## The work function, density of states near the Fermi level and surface energy of films with (001) faces that contain germanium

The following table gives the work function, density of states near the Fermi level and surface energy of 10 films with (001) faces that contain germanium. Every value in it was calculated with PBEsol in VASP.

```
crystal        crystal structure    film  work function (eV)  DOS within 0.2 eV of the Fermi level (states/eV per atom)  surface energy (J/m²)
Pt2SiGe(001)                P2_1   5.4 Å                4.83                                                       0.28                   0.82
PtGe2(001)                  Pnnm   4.4 Å                4.84                                                       0.47                   1.18
RhGe(001)                  P2_13   9.7 Å                4.58                                                       0.54                   1.36
HfGe2(001)                  Cmcm   3.8 Å                4.45                                                       0.78                   1.45
TiGe2(001)                  Fddd   4.4 Å                3.88                                                       0.69                   1.56
WGe2(001)                 I4/mmm  16.4 Å                4.54                                                       0.62                   1.83
Ta3SiGe5(001)                 C2   6.7 Å                4.36                                                       0.70                   2.00
TaSiGe(001)                   C2  13.3 Å                4.48                                                       0.54                   2.24
MoGe2(001)                  Pnma   8.5 Å                4.04                                                       0.49                   2.42
ZrTiSiGe(001)             P2_1/m  13.6 Å                2.89                                                       0.70                   2.67
```

As a rough rule, the larger the work function, the lower the surface energy, with some exceptions. I would point to TaSiGe(001) and TiGe2(001) as a case that goes against this. Although TaSiGe(001) has the larger work function (4.48 eV, compared with 3.88 eV), its surface energy (2.24 J/m²) is higher than that of TiGe2(001) (1.56 J/m²).

Another exception I want to point out is WGe2(001) against HfGe2(001): WGe2(001) has the larger work function (4.54 eV versus 4.45 eV), but its surface energy of 1.83 J/m² is higher than the 1.45 J/m² of HfGe2(001). With 4.45 eV and 4.48 eV, HfGe2(001) and TaSiGe(001) are almost equal in work function. Their surface energy, however, is 1.45 J/m² and 2.24 J/m².